## The band gap and formation energy of crystals that contain sulfur

Calculations with PBEsol in Quantum ESPRESSO supplied the band gap and formation energy for the 10 crystals that contain sulfur listed here. No calculation was needed for the mean atomic mass, which is fixed by the composition of each crystal.

| crystal | structure | band gap (eV) | mean atomic mass (u) | formation energy (eV/atom) |
|---|---|---|---|---|
| Ti2CS | P6_3/mmc | 0.00 | 35 | -1.404 |
| ZrHf2NbS8 | P-4m2 | 0.00 | 66 | -1.207 |
| Co3Ge2S2 | R-3m | 0.00 | 55 | -0.358 |
| CsLiNb2S6 | R32 | 0.00 | 52 | -0.935 |
| TaSF2 | P4/mmm | 0.00 | 63 | -2.020 |
| SnS2 | I-42d | 1.74 | 61 | -0.316 |
| Sr3Sc2S6 | I4/mmm | 1.06 | 50 | -2.012 |
| K8Se3S | Pm-3m | 2.17 | 48 | -1.084 |
| NiS2 | Pa-3 | 0.00 | 41 | -0.380 |
| NbPS | Immm | 0.00 | 52 | -0.959 |

Knowing the band gap of one of these crystals says little about its formation energy. The highest formation energy in the table belongs to SnS2 (-0.316 eV/atom), the lowest to TaSF2 (-2.020 eV/atom).